# Calculated mean nearest-neighbour distance and formation energy for crystals of three elements

Listed here are 14 crystals of three elements and their mean nearest-neighbour distance and formation energy, each value calculated by VASP with PBEsol.

```
crystal   structure  mean nearest-neighbour distance (Å)  formation energy (eV/atom)
Ta3V3B8          Cm                                2.004                       -0.83
MgZnO2       Pna2_1                                1.968                       -2.11
YIn7N8         Cmmm                                2.310                       -0.13
TaAlO4         C2/c                                1.847                       -2.99
CeZr3O8       Pm-3m                                2.218                       -3.50
MgSiAs2        R-3m                                2.598                       -0.16
Ag4I3Br       Pm-3m                                2.957                       -0.32
Ta4As3P          C2                                2.559                       -0.69
FeNiRu2        C2/m                                2.542                        0.15
Hf3VC4        Pm-3m                                2.253                       -0.78
Mg10AlAs       Amm2                                2.996                       -0.03
La2CoO4        Cmce                                2.130                       -2.73
Mg6ZnO7        C2/m                                2.101                       -2.62
Ag3RhSn4       P2/m                                2.721                       -0.12
```

Crystals with a larger mean nearest-neighbour distance mostly have a higher formation energy, with some exceptions. One exception: the mean nearest-neighbour distance of CeZr3O8 is larger than that of MgZnO2, 2.218 Å against 1.968 Å, yet its formation energy, -3.50 eV/atom, is lower than -2.11 eV/atom. Of all entries, FeNiRu2 has the highest formation energy, 0.15 eV/atom, and CeZr3O8 the lowest formation energy, -3.50 eV/atom. Formation energy averages -2.79 eV/atom over the 5 crystals that contain oxygen and -0.32 eV/atom over the remaining ones. For CeZr3O8 and Hf3VC4, mean nearest-neighbour distance nearly matches (2.218 Å vs 2.253 Å), but formation energy does not (-3.50 eV/atom vs -0.78 eV/atom).